We calculated the maximum gap near the Fermi level and distance to the site's neighbours of 6 point defects in crystals that contain selenium at the PBE level with GPAW 26.7.0. The values are listed in the table below.

| crystal | defect | max. gap near the Fermi level (eV) | mean distance to neighbours (Å) |
|---|---|---|---|
| GaSe | 12.5% As, sheet | 1.172 | 2.44 |
| GeSnSe4 | 25% In, sheet | 0.406 | 2.78 |
| GaTlSeS | 11.1% As, sheet | 0.639 | 2.49 |
| Bi2Se3 | 4.76% Cl, sheet | 0.742 | 3.21 |
| Al2TeSe | Bi-doped, sheet, cell of 36 atoms | 1.112 | 2.77 |
| GeSe2 | 12.5% Al, sheet | 0.630 | 2.43 |

We find no consistent trend linking the distance to the site's neighbours to the maximum gap near the Fermi level among the entries listed. The values of maximum gap near the Fermi level span the interval between 0.406 eV, for GeSnSe4 with 25% In, and 1.172 eV, for GaSe with 12.5% As.